# Calculated elastic constant C11 and shear modulus for crystals that contain phosphorus

With MACE-MPA-0 in MACE, we calculate the elastic constant C11 and shear modulus of 14 crystals that contain phosphorus and list them below.

\begin{tabular}{lrrr}
\hline
crystal & structure & C11 (GPa) & shear modulus (GPa) \\
\hline
Ba3P & P6\_3/mcm & 11 & 3 \\
MgAg6P4 & P-6m2 & 87 & 6 \\
CdSnP2 & R3m & 80 & 14 \\
Li4MgP2 & R-3m & 76 & 15 \\
In4As3P & I-42m & 75 & 23 \\
ZnGeP2 & P-4m2 & 112 & 32 \\
Ta4PBr & P4mm & 173 & 34 \\
Al3CuP2S2 & P-4m2 & 148 & 34 \\
Ca4SbPO & I4mm & 95 & 34 \\
LaFePS & P4/nmm & 173 & 40 \\
CaMgHf2P4 & P4/mmm & 218 & 59 \\
Zn2GaPN4 & I-4 & 244 & 88 \\
CoW4P & P4/mcc & 424 & 107 \\
Ir2P & antifluorite & 553 & 118 \\
\hline
\end{tabular}

The elastic constant C11 and the shear modulus mostly go up together in this table. Compare MgAg6P4 and In4As3P. The elastic constant C11 of MgAg6P4 is higher, 87 GPa against 75 GPa, but its shear modulus is lower: 6 GPa against 23 GPa. Ir2P has the highest elastic constant C11 in the table, 553 GPa, and Ba3P has the lowest elastic constant C11, 11 GPa.